**Computed maximum gap near the Fermi level and maximum shift of a host atom of hydrogen interstitials**

The values of maximum gap near the Fermi level and maximum shift of a host atom in the table come from r2SCAN+rVV10 calculations in the unnamed plane-wave code on 10 hydrogen interstitials.

```
crystal      crystal structure                            defect  max. gap near the Fermi level (eV)  max. shift of a host atom (Å)
Mo4Se7S                   P3m1  H interstitial, cell of 37 atoms                               0.394                          0.051
MoTeS                       Cm  H interstitial, cell of 28 atoms                               0.917                          0.058
WMo2Te4Se2               P-6m2  H interstitial, cell of 37 atoms                               0.613                          0.096
Sr6AlGaN6                  P-6  H interstitial, cell of 29 atoms                               0.683                          0.312
MgNiO3                     R-3  H interstitial, cell of 41 atoms                               1.024                          0.354
WO3                     P4/ncc  H interstitial, cell of 33 atoms                               1.739                          0.415
BN                         R3m  H interstitial, cell of 65 atoms                               3.619                          0.437
GeSb2Te2Se2                R3m  H interstitial, cell of 29 atoms                               0.533                          0.511
Cd2SiGeO6                   R3  H interstitial, cell of 41 atoms                               2.607                          0.726
ScInSiGeO7                  P1  H interstitial, cell of 34 atoms                               3.674                          0.748
```

The H interstitial in ScInSiGeO7 shows the largest maximum shift of a host atom in the table (0.748 Å), while the H interstitial in Mo4Se7S shows the smallest (0.051 Å). Where the maximum gap near the Fermi level is larger, the maximum shift of a host atom is usually larger too. The H interstitial in MoTeS and the H interstitial in GeSb2Te2Se2 run against this tendency: the H interstitial in MoTeS has the larger maximum gap near the Fermi level of the two (0.917 eV against 0.533 eV), yet its maximum shift of a host atom, 0.058 Å, is smaller than that of the H interstitial in GeSb2Te2Se2, 0.511 Å.